## Ionisation energy and electron affinity of single layers

The table lists the ionisation energy and electron affinity of 7 single layers. All values were calculated with PBE+D3(BJ) in PySCF 2.15.1. The crystal structures were relaxed beforehand with PBEsol.

```json
[
  {"crystal": "AlBAs2", "ionisation energy (eV)": 5.0, "electron affinity (eV)": 3.6},
  {"crystal": "AlBP2", "ionisation energy (eV)": 5.3, "electron affinity (eV)": 3.6},
  {"crystal": "As2S3", "ionisation energy (eV)": 5.6, "electron affinity (eV)": 3.4},
  {"crystal": "GeSnSe3S", "ionisation energy (eV)": 6.0, "electron affinity (eV)": 5.7},
  {"crystal": "CdI2", "ionisation energy (eV)": 6.3, "electron affinity (eV)": 3.7},
  {"crystal": "CdBr2", "ionisation energy (eV)": 7.3, "electron affinity (eV)": 3.8},
  {"crystal": "CdCl2", "ionisation energy (eV)": 8.0, "electron affinity (eV)": 3.9}
]
```

Ordering the crystals by rising ionisation energy puts them roughly in order of rising electron affinity too. CdBr2 and GeSnSe3S run the other way. The ionisation energy of CdBr2, at 7.3 eV, is higher than the 6.0 eV of GeSnSe3S, yet the electron affinity of CdBr2 is smaller, at 3.8 eV against 5.7 eV. The range of electron affinity runs from 3.4 eV for As2S3 up to 5.7 eV for GeSnSe3S.